**Table of distance to the site's neighbours and change in volume per atom for point defects in crystals that contain phosphorus**

Data: distance to the site's neighbours and change in volume per atom of 9 point defects in crystals that contain phosphorus, each value calculated in the unnamed plane-wave code with PBEsol.

| crystal | crystal structure | defect | mean distance to neighbours (Å) | change in volume (%) |
|---|---|---|---|---|
| ZnCdSi2P4 | I-4 | Ga-doped, cell of 40 atoms | 2.39 | 0.10 |
| RhP2 | P2_1/c | Ni-doped, cell of 36 atoms | 2.29 | -0.56 |
| LiFeP | P4/nmm | Cu-doped, cell of 24 atoms | 2.30 | 0.36 |
| AlGa3InBP6 | P1 | As-doped, cell of 48 atoms | 2.44 | 0.46 |
| TlBAsP | R3m | 14.3% Ge | 2.21 | -0.97 |
| AlGa5P3N3 | P3m1 | C-doped, cell of 36 atoms | 2.05 | -0.23 |
| TaP | I4_1md | Mo-doped, cell of 36 atoms | 2.49 | -0.53 |
| TaNbP2 | Pc | Te-doped, cell of 32 atoms | 2.65 | 2.01 |
| Ga3AsP2 | Cmc2_1 | Sn-doped, cell of 24 atoms | 2.56 | 2.75 |

Crystals with a larger distance to the site's neighbours mostly have a larger change in volume per atom as well. Mo-doped TaP and Cu-doped LiFeP run against this tendency. Mo-doped TaP has the larger distance to the site's neighbours, 2.49 Å against 2.30 Å, but its change in volume per atom, -0.53 %, is smaller than the 0.36 % of Cu-doped LiFeP. Likewise, Ni-doped RhP2 has a larger distance to the site's neighbours than C-doped AlGa5P3N3 (2.29 Å vs. 2.05 Å) and nevertheless a smaller change in volume per atom (-0.56 % vs. -0.23 %). In the table, Sn-doped Ga3AsP2 has the largest change in volume per atom, at 2.75 %, and TlBAsP with 14.3% Ge has the smallest change in volume per atom, at -0.97 %.